## Point defects in crystals that contain tantalum, with calculated maximum atomic spin moment and maximum gap near the Fermi level

The table below lists the maximum atomic spin moment and maximum gap near the Fermi level of 7 point defects in crystals that contain tantalum, all calculated with SCAN in VASP. All calculations start from structures relaxed with PBEsol.

| crystal | crystal structure | defect | max. spin moment of an atom (μB) | max. gap near the Fermi level (eV) |
|---|---|---|---|---|
| TaNbAl2N4O2 | P1 | Si-doped, cell of 30 atoms | 0.19 | 1.07 |
| TaVO5 | Pnma | Zr-doped, cell of 28 atoms | 0.24 | 2.25 |
| ScTaO4 | Pc | Ta vacancy, cell of 23 atoms | 0.80 | 2.35 |
| La2TaNbO8 | C2 | N-doped, cell of 24 atoms | 0.53 | 2.46 |
| K3Ta2NbB2O12 | Amm2 | O vacancy (site 4 of 7), cell of 39 atoms | 0.55 | 2.63 |
| LiTaO3 | R3c | Ta-on-Li antisite, cell of 40 atoms | 0.70 | 2.91 |
| Li2TaNbO6 | R3 | Li vacancy (site 2 of 2), cell of 39 atoms | 0.12 | 3.63 |

The maximum gaps near the Fermi level range from 1.07 eV for Si-doped TaNbAl2N4O2 to 3.63 eV for the Li vacancy in Li2TaNbO6. In this set of crystals, the maximum atomic spin moment shows no clear dependence on the maximum gap near the Fermi level.